Point defects in crystals that contain magnesium, calculated defect formation energy and maximum gap near the Fermi level

The table lists the defect formation energy and maximum gap near the Fermi level of 12 point defects in crystals that contain magnesium, calculated with PBE in VASP 6.6.1.

| crystal | crystal structure | defect | defect formation energy (eV) | max. gap near the Fermi level (eV) |
|---|---|---|---|---|
| MgCoO2 | Pmn2_1 | Co-on-Mg antisite, cell of 32 atoms | 3.971 | 0.3 |
| Mg6ZnS7 | R-3m | S vacancy (site 3 of 4), cell of 41 atoms | 4.128 | 0.7 |
| Mg2Cd3Te5 | R3m | Te vacancy (site 3 of 5), cell of 29 atoms | 3.617 | 0.8 |
| MgZnTe2 | Pmn2_1 | Zn-on-Te antisite (next to 3 Mg and 1 Zn), cell of 32 atoms | 3.574 | 0.9 |
| MgCd3Te4 | P3m1 | Cd-on-Mg antisite, cell of 32 atoms | 0.850 | 0.9 |
| Mg2ZnCdO4 | P3m1 | Li interstitial, cell of 33 atoms | −0.675 | 1.1 |
| MgTe | wurtzite | Mg interstitial, cell of 37 atoms | 3.782 | 1.6 |
| MgZnO2 | P3m1 | Zn-on-Mg antisite, cell of 36 atoms | 2.450 | 1.6 |
| Mg2Zn3S5 | R3m | S vacancy (site 5 of 5), cell of 29 atoms | 3.767 | 1.8 |
| Mg2SeS | F-43m | Mg interstitial, cell of 33 atoms | 3.356 | 2.4 |
| MgH2 | Pbcn | Mg vacancy, cell of 23 atoms | 1.950 | 3.0 |
| MgF2 | P4_2/mnm | Mg vacancy, +1.5% biaxial strain in the (001) plane, cell of 23 atoms | 12.612 | 7.1 |

At 12.612 eV, the defect formation energy of the Mg vacancy in MgF2 is the highest in the set. That of the Li interstitial in Mg2ZnCdO4, −0.675 eV, is the lowest. In these data, the maximum gap near the Fermi level gives no clear indication of the defect formation energy. The 3 crystals that contain cadmium have a mean defect formation energy of 1.264 eV, the others one of 4.399 eV.

Neutral defects are assumed throughout. The reference for exchanged atoms is the pure elements.